# Poisson's ratio and lattice parameter c computed for crystals of the CdI2 type

This file covers 9 crystals of the CdI2 type. Their Poisson's ratio and lattice parameter c are results of calculations with vdW-DF-cx in SIESTA 5.4.2, not measured values.

| crystal | Poisson's ratio | c (Å) |
|---|---|---|
| GeSe2 | 0.3008 | 5.852 |
| SnSe2 | 0.2882 | 5.906 |
| PtTe2 | 0.2878 | 5.273 |
| PtSe2 | 0.2649 | 5.105 |
| NiCl2 | 0.2515 | 5.629 |
| ZrSe2 | 0.2042 | 6.072 |
| HfS2 | 0.2025 | 5.833 |
| PtS2 | 0.2023 | 4.750 |
| HfSe2 | 0.1918 | 6.076 |

In this table, the lattice parameter c and the Poisson's ratio show no clear relation. Although their lattice parameter c is almost equal, 5.852 Å for GeSe2 and 5.833 Å for HfS2, the Poisson's ratio differs markedly: 0.3008 against 0.2025. The Poisson's ratio ranges from 0.1918 for HfSe2 to 0.3008 for GeSe2.